## Computed density of states near the Fermi level and longitudinal speed of sound of crystals that contain iridium

We compute the density of states near the Fermi level and longitudinal speed of sound of 16 crystals that contain iridium with PBEsol, using VASP 6.6.1, and collect the results in the table.

<table>
<tr><th>crystal</th><th>structure</th><th>DOS within 0.2 eV of the Fermi level (states/eV per atom)</th><th>longitudinal speed of sound (km/s)</th></tr>
<tr><td>NbIr</td><td>P4/mmm</td><td>0.81</td><td>5.392</td></tr>
<tr><td>Al3Cu2Ir</td><td>Cmmm</td><td>0.25</td><td>5.504</td></tr>
<tr><td>TiIr7</td><td>Fm-3m</td><td>0.62</td><td>5.704</td></tr>
<tr><td>Ir7Sb</td><td>Fm-3m</td><td>0.78</td><td>5.232</td></tr>
<tr><td>Al3Ir</td><td>Cu3Au type</td><td>0.27</td><td>5.651</td></tr>
<tr><td>HfTaIr6</td><td>Fm-3m</td><td>0.52</td><td>5.345</td></tr>
<tr><td>AgIr3</td><td>P4/mmm</td><td>0.75</td><td>4.875</td></tr>
<tr><td>NiIrSiGe</td><td>Pmm2</td><td>0.29</td><td>5.308</td></tr>
<tr><td>HfIr3</td><td>Cu3Au type</td><td>0.67</td><td>5.092</td></tr>
<tr><td>NiIrRu2</td><td>P-6m2</td><td>1.04</td><td>5.986</td></tr>
<tr><td>IrMo</td><td>Pmma</td><td>0.67</td><td>6.041</td></tr>
<tr><td>Al3NiRhIr</td><td>P4mm</td><td>0.42</td><td>5.913</td></tr>
<tr><td>CoIrRuW</td><td>Pmmm</td><td>0.53</td><td>6.057</td></tr>
<tr><td>Al3Ir</td><td>P-6m2</td><td>0.40</td><td>4.747</td></tr>
<tr><td>IrMoSi</td><td>half-Heusler</td><td>0.73</td><td>5.552</td></tr>
<tr><td>IrRu2</td><td>CdI2 type</td><td>0.89</td><td>6.494</td></tr>
</table>

In this table, the longitudinal speed of sound and the density of states near the Fermi level show no clear relation. A longitudinal speed of sound of 5.986 km/s for NiIrRu2 and 6.041 km/s for IrMo puts the two close together, but the density of states near the Fermi level sets them apart: 1.04 states/eV per atom against 0.67 states/eV per atom.